# Values of maximum shift of a host atom and outward shift of the neighbours calculated for strontium vacancies

Listed below are the maximum shift of a host atom and outward shift of the neighbours of 9 strontium vacancies, as calculated with PBE using GPAW.

\begin{tabular}{lrrrr}
\hline
crystal & crystal structure & defect & max. shift of a host atom (Å) & mean outward shift of neighbours (Å) \\
\hline
BaSrF4 & Pmn2\_1 & Sr vacancy, cell of 23 atoms & 0.498 & 0.24 \\
Sr2ZrSnO6 & I4/m & Sr vacancy, cell of 29 atoms & 0.269 & 0.13 \\
Ba3SrS4 & Pm-3m & Sr vacancy, cell of 31 atoms & 0.266 & 0.27 \\
SrS & rock salt & Sr vacancy, cell of 31 atoms & 0.112 & 0.11 \\
SrLi4 & P6\_3/mmc & Sr vacancy, cell of 29 atoms & 0.076 & 0.00 \\
SrGa2H2 & P-3m1 & Sr vacancy, cell of 29 atoms & 0.103 & 0.06 \\
SrGe2 & CdI2 type & Sr vacancy, cell of 26 atoms & 0.061 & -0.02 \\
SrCaBr4 & R-3m & Sr vacancy, cell of 23 atoms & 0.130 & 0.11 \\
SrI2 & fluorite & Sr vacancy, cell of 23 atoms & 0.117 & 0.12 \\
\hline
\end{tabular}

With 0.498 Å, the Sr vacancy in BaSrF4 has the largest maximum shift of a host atom of all crystals in the table, whereas the maximum shift of a host atom of the Sr vacancy in SrGe2 is smallest, at 0.061 Å. In general, a larger outward shift of the neighbours is accompanied by a larger maximum shift of a host atom. This trend is not followed by the Sr vacancy in Ba3SrS4 and the Sr vacancy in BaSrF4. For the Sr vacancy in Ba3SrS4, the outward shift of the neighbours is 0.27 Å and the maximum shift of a host atom is 0.266 Å, while for the Sr vacancy in BaSrF4 they are 0.24 Å and 0.498 Å. Thus the outward shift of the neighbours of the Sr vacancy in Ba3SrS4 is larger, but its maximum shift of a host atom is smaller.